This table holds the change in volume per atom and distance to the site's neighbours that I calculated for 9 point defects in crystals that contain germanium. The calculations were done with PBEsol in GPAW 26.7.0.

| crystal | crystal structure | defect | change in volume (%) | mean distance to neighbours (Å) |
|---|---|---|---|---|
| GeTe | R3m | Sb-doped, +1.6% biaxial strain in the (0001) plane, cell of 32 atoms | -1.268 | 2.916 |
| RuGe | P2_13 | P-doped, cell of 32 atoms | -0.244 | 2.764 |
| GeSn | P3m1 | P-doped, cell of 24 atoms | 0.022 | 2.629 |
| CoNiSi2Ge2 | R3m | Al-doped, cell of 24 atoms | 4.679 | 2.540 |
| Si3Ge13 | P3m1 | 2.56% As | 0.358 | 2.472 |
| GeC | P3m1 | 5% Sb | 1.521 | 2.090 |
| Ge3PbO8 | Immm | Sb-doped, cell of 24 atoms | 4.879 | 2.007 |
| TiGe3O8 | C2/m | 12.5% N | 1.616 | 1.944 |
| Si2Ge3SnN8 | Pm | 16.7% Al | 0.740 | 1.886 |

Crystals with a larger distance to the site's neighbours mostly have a smaller change in volume per atom. An exception is Al-doped CoNiSi2Ge2: its distance to the site's neighbours (2.540 Å) is larger than that of Si2Ge3SnN8 with 16.7% Al (1.886 Å), yet its change in volume per atom (4.679 %) is larger than that of Si2Ge3SnN8 with 16.7% Al (0.740 %). I find the largest change in volume per atom for Sb-doped Ge3PbO8 (4.879 %) and the smallest for Sb-doped GeTe (-1.268 %).